## Point defects in crystals that contain rubidium: gap between filled and empty levels and maximum atomic spin moment

This entry collects 13 point defects in crystals that contain rubidium. For each one I list the gap between filled and empty levels and maximum atomic spin moment, calculated in Quantum ESPRESSO 7.5 at the PBE level.

| crystal | crystal structure | defect | gap between filled and empty levels (eV) | max. spin moment of an atom (μB) |
|---|---|---|---|---|
| RbBr | rock salt | 25% S | 0.00 | 0.85 |
| Rb2GeS3 | C2/m | 16.7% N | 0.47 | 0.58 |
| Rb2SnBr6 | Fm-3m | 16.7% Te | 0.00 | 0.42 |
| Cs3RbCl4 | Cmmm | Cl interstitial, cell of 33 atoms | 0.68 | 0.42 |
| RbBe2BO3F2 | R32 | Be vacancy, cell of 35 atoms | 0.06 | 0.32 |
| Rb2PtS2 | Immm | 25% Au | 0.12 | 0.28 |
| RbAlF4 | P4/mbm | Cd-doped, cell of 24 atoms | 0.17 | 0.20 |
| CsRbCl2O6 | R3m | Se-doped, cell of 30 atoms | 0.73 | 0.19 |
| Rb3NaMg4F12 | Im-3m | Cu interstitial, cell of 41 atoms | 0.45 | 0.18 |
| RbLaO2 | R-3m | Rb vacancy, cell of 27 atoms | 0.00 | 0.09 |
| RbMgF3 | cubic perovskite | Rb vacancy, cell of 34 atoms | 0.00 | 0.06 |
| RbClO3 | R3m | Rb vacancy, cell of 34 atoms | 0.00 | 0.03 |
| RbF | rock salt | F vacancy, cell of 31 atoms | 0.07 | 0.02 |

I find no clear relation between the gap between filled and empty levels and the maximum atomic spin moment in this table. I get the smallest maximum atomic spin moment for the F vacancy in RbF (0.02 μB) and the largest maximum atomic spin moment for RbBr with 25% S (0.85 μB).